Density, lattice parameter a, maximum zone-centre phonon frequency without LO shift and minimum optical phonon frequency of crystals of space group P4/nmm

Below are density, lattice parameter a, maximum zone-centre phonon frequency without LO shift and minimum optical phonon frequency for 10 crystals of space group P4/nmm. These are calculated values, obtained with r2SCAN+D3(BJ) in the unnamed plane-wave code.

```
crystal  density (g/cm³)   a (Å)  max. phonon at Γ, no LO shift (cm⁻¹)  min. optical phonon at Γ (cm⁻¹)
LiHO                 1.6  3.4859                               3856.19                              292
CaClF                3.1  3.8530                                353.86                              151
SrClF                4.0  4.1044                                318.76                              109
KLiSe                2.9  4.4525                                382.35                               94
ZnSe                 5.4  4.0692                                246.14                               86
CaHBr                3.5  3.8256                               1049.38                               84
BaClF                4.6  4.3841                                288.69                               83
YBiS2O               5.9  3.9004                                531.73                               30
LuBiS2O              7.4  3.8552                                537.22                               25
ScBiS2O              5.6  3.7774                                545.56                              -30
```

Crystals with a higher density mostly have a lower minimum optical phonon frequency. CaClF and KLiSe go against this tendency. CaClF has the higher density of the two (3.1 g/cm³ against 2.9 g/cm³). Yet its minimum optical phonon frequency is higher: 151 cm⁻¹ against 94 cm⁻¹. Down the group, with only one element changed, the density rises steadily: CaClF 3.1 g/cm³, SrClF 4.0 g/cm³, BaClF 4.6 g/cm³. LuBiS2O has the highest density in the table, at 7.4 g/cm³. LiHO has the lowest, at 1.6 g/cm³.

Phonon frequencies are listed in the table. Any negative value denotes an imaginary frequency. This indicates that the structure is unstable in its present form. Calculations of this kind do not show whether all of these crystals can be made. Some exist only on paper.